Table of crystals that contain cadmium with formation energy and volume per atom

This table holds formation energy and volume per atom of 9 crystals that contain cadmium. None of it is measured. I calculated everything with MACE-MPA-0 in MACE 0.3.16. Unlike the other columns, the mean atomic mass needs no calculation. The formula gives it.

<table>
<tr><th>crystal</th><th>structure</th><th>mean atomic mass (u)</th><th>formation energy (eV/atom)</th><th>volume per atom (Å³)</th></tr>
<tr><td>CdPbTe2</td><td>P3m1</td><td>144</td><td>-0.3528</td><td>42.49</td></tr>
<tr><td>MnCdTe2</td><td>P-4m2</td><td>106</td><td>-0.3229</td><td>34.82</td></tr>
<tr><td>Cd2AsBr</td><td>P3m1</td><td>95</td><td>-0.3891</td><td>28.12</td></tr>
<tr><td>Cd3Se2S</td><td>I-4m2</td><td>88</td><td>-0.6364</td><td>28.86</td></tr>
<tr><td>Cd5Se2S3</td><td>R-3m</td><td>82</td><td>-0.4946</td><td>21.97</td></tr>
<tr><td>MnCdPI</td><td>P3m1</td><td>81</td><td>-0.1235</td><td>24.37</td></tr>
<tr><td>CdSnO2</td><td>I4mm</td><td>66</td><td>-1.2881</td><td>18.80</td></tr>
<tr><td>CdZnS2</td><td>P-6m2</td><td>60</td><td>-0.5385</td><td>22.67</td></tr>
<tr><td>MgZn4Cd3O8</td><td>Cm</td><td>47</td><td>-1.5405</td><td>13.93</td></tr>
</table>

Crystals with a larger volume per atom mostly have a higher formation energy too. Compare CdPbTe2 and MnCdPI. The volume per atom of CdPbTe2 is larger (42.49 Å³ against 24.37 Å³), but its formation energy, -0.3528 eV/atom, is lower than that of MnCdPI, -0.1235 eV/atom. The formation energy is highest for MnCdPI, with -0.1235 eV/atom, and lowest for MgZn4Cd3O8, with -1.5405 eV/atom.